Computed Fermi velocity and formation energy for crystals that contain manganese

For 10 crystals that contain manganese, the table gives the Fermi velocity and formation energy obtained from PBEsol calculations in VASP.

```
crystal,structure,mean Fermi velocity (×10⁵ m/s),formation energy (eV/atom)
MnFeCo,I4mm,2.77,0.08
VMnC2,Amm2,2.78,0.14
Mn3N,P-6m2,3.35,-0.41
MnNiSe2,P-3m1,3.67,-0.33
MnFeNi2,F-43m,1.73,0.11
Mn2CuPt,F-43m,2.37,0.04
MnSe,rock salt,5.64,-0.30
Mn2SeO,R-3m,3.66,-0.62
MnPd2As,Heusler,5.52,-0.20
Mn2NF,R-3m,2.11,-0.77
```

No clear link between the Fermi velocity and the formation energy appears among these crystals. The 3 crystals that contain selenium have a mean formation energy of -0.42 eV/atom, the others one of -0.14 eV/atom. Among these crystals, VMnC2 has the highest formation energy, at 0.14 eV/atom, while Mn2NF has the lowest, at -0.77 eV/atom.